Data for crystals that contain tantalum: extinction coefficient at 589 nm and density

The table below lists the extinction coefficient at 589 nm and density of 10 crystals that contain tantalum, as calculated with r2SCAN in VASP.

| crystal | extinction coefficient at 589 nm | density (g/cm³) |
|---|---|---|
| KTaO3 (cubic perovskite) | 0.00 | 6.976 |
| Sc2TaNbO8 (P2) | 0.00 | 5.812 |
| TaPt (CsCl type) | 3.53 | 18.528 |
| Ba2TaBiO6 (C2/m) | 0.00 | 7.992 |
| Ta2PbBi2O9 (I4/mmm) | 0.00 | 9.875 |
| TaFePb2O6 (P4/mmm) | 0.05 | 9.646 |
| Ta2PdO6 (P4_2/mnm) | 0.74 | 8.678 |
| Ta2PdO6 (P-42_1m) | 0.57 | 8.621 |
| TaNbRh6 (P4/mmm) | 4.32 | 12.775 |
| Li2TaBiO6 (R3) | 0.00 | 7.540 |

As a rule, the crystals with the higher density are also those with the higher extinction coefficient at 589 nm. Ta2PbBi2O9 and Ta2PdO6 (P-42_1m) run against this tendency. Although Ta2PbBi2O9 has the higher density (9.875 g/cm³, compared with 8.621 g/cm³ for Ta2PdO6 (P-42_1m)), its extinction coefficient at 589 nm of 0.00 is lower than the 0.57 of Ta2PdO6 (P-42_1m).